Below are the density of states near the Fermi level, distance to the site's neighbours and substitution energy of 10 point defects in crystals that contain tantalum. All values were calculated with rVV10 using the unnamed plane-wave code.

| crystal | crystal structure | defect | DOS within 0.4 eV of the Fermi level (states/eV per atom) | mean distance to neighbours (Å) | substitution energy (eV) |
|---|---|---|---|---|---|
| TaWSe3S | P3m1 | Fe-doped, cell of 24 atoms | 0.514 | 2.4714 | 1.97 |
| TaPt3Se4S4 | P3m1 | Br-doped, cell of 36 atoms | 0.255 | 2.9043 | -0.17 |
| Hf3TaTeSe7 | P3m1 | Nb-doped, cell of 48 atoms | 0.295 | 2.6910 | -0.21 |
| Ta2W2TeS7 | P3m1 | P-doped, cell of 36 atoms | 0.378 | 2.4790 | 2.08 |
| Hf2TaSnS8 | P3m1 | La-doped, cell of 48 atoms | 0.296 | 2.7753 | 1.42 |
| Hf4TaTe4S6 | P-3m1 | Cl-doped, cell of 60 atoms | 0.387 | 2.6753 | -1.46 |
| TaSe2 | P6_3/mmc | P-doped, cell of 36 atoms | 0.571 | 2.4737 | 0.63 |
| TaS2 | R-3m | Sb-doped, cell of 24 atoms | 0.438 | 2.6208 | 3.28 |
| TaMo4Se10 | P1 | Sb-doped, cell of 30 atoms | 0.301 | 2.7812 | 3.17 |
| TaWMo2S8 | Pmm2 | Cl-doped, cell of 24 atoms | 0.347 | 2.5305 | 0.71 |

As a rule, a larger distance to the site's neighbours goes with a lower density of states near the Fermi level in this table, though not in every case. Against the tendency, Cl-doped Hf4TaTe4S6 has a larger distance to the site's neighbours than Cl-doped TaWMo2S8 (2.6753 Å against 2.5305 Å) and still a density of states near the Fermi level that is higher, 0.387 states/eV per atom against 0.347 states/eV per atom. Fe-doped TaWSe3S and P-doped Ta2W2TeS7 have nearly the same distance to the site's neighbours (2.4714 Å and 2.4790 Å) but clearly different density of states near the Fermi level, 0.514 states/eV per atom against 0.378 states/eV per atom.

For the defect energies, the defects are neutral and the reference for exchanged atoms is the pure elements.